For 10 crystals of three elements, the table gives the net spin moments per atom. These are calculated values, obtained with PBE in CP2K 2026.2. We did not relax the structures with the same method: that step had already been done with LDA. We include the mean atomic mass for reference. It comes from the chemical formula, not from the calculations.

<table>
<tr><th>crystal</th><th>structure</th><th>mean atomic mass (u)</th><th>net moment per atom (μB)</th></tr>
<tr><td>SrMg4Ti</td><td>P-6m2</td><td>38.8</td><td>0.0</td></tr>
<tr><td>Co2SiO4</td><td>I-42m</td><td>30.0</td><td>0.9</td></tr>
<tr><td>ZnCuF4</td><td>Cmmm</td><td>34.2</td><td>0.2</td></tr>
<tr><td>MoSnO4</td><td>Cmmm</td><td>46.4</td><td>0.3</td></tr>
<tr><td>VAlO3</td><td>R3c</td><td>25.2</td><td>0.4</td></tr>
<tr><td>CrAl2Fe</td><td>P4/mmm</td><td>40.5</td><td>0.0</td></tr>
<tr><td>RbMnF3</td><td>cubic perovskite</td><td>39.5</td><td>0.0</td></tr>
<tr><td>MnPdSi</td><td>P-62m</td><td>63.1</td><td>1.0</td></tr>
<tr><td>Mn2SiO4</td><td>I-42m</td><td>28.9</td><td>1.4</td></tr>
<tr><td>ZnCo2Ag</td><td>C2/m</td><td>72.8</td><td>0.8</td></tr>
</table>

Knowing the net spin moment per atom of a crystal in this table tells us little about its mean atomic mass. The mean net spin moment per atom is 1.1 μB for the 3 crystals that contain silicon and 0.2 μB for all the others.